Calculations with optB86b-vdW in VASP supplied the minimum direct gaps for the 9 crystals of three elements listed here. All structures entered the calculations already relaxed, the relaxation having been done with r2SCAN. Unlike the other columns, the mean atomic mass was not calculated but derived from each formula.

| crystal | structure | mean atomic mass (u) | minimum direct gap (eV) |
|---|---|---|---|
| Ge4Te3Se | C2/m | 94.0 | 0.4 |
| NaLiSe2 | P6_3/mmc | 47.0 | 0.5 |
| Pb4Te3Se | C2/m | 161.3 | 0.7 |
| Zn5TeS4 | I-4m2 | 58.3 | 1.2 |
| HfTi3O8 | Pmmm | 37.5 | 1.8 |
| SrCu2O2 | I4_1/amd | 49.3 | 1.9 |
| NaLiO2 | P6_3/mmc | 15.5 | 2.3 |
| LiAsO3 | R-3 | 26.0 | 4.2 |
| ScAl3O6 | Cm | 22.2 | 4.3 |

As a rule, though not without exceptions, the minimum direct gap falls as the mean atomic mass rises. One departure from the rule concerns Zn5TeS4 and NaLiSe2. Although Zn5TeS4 has the higher mean atomic mass (58.3 u, compared with 47.0 u), its minimum direct gap of 1.2 eV is larger than the 0.5 eV of NaLiSe2.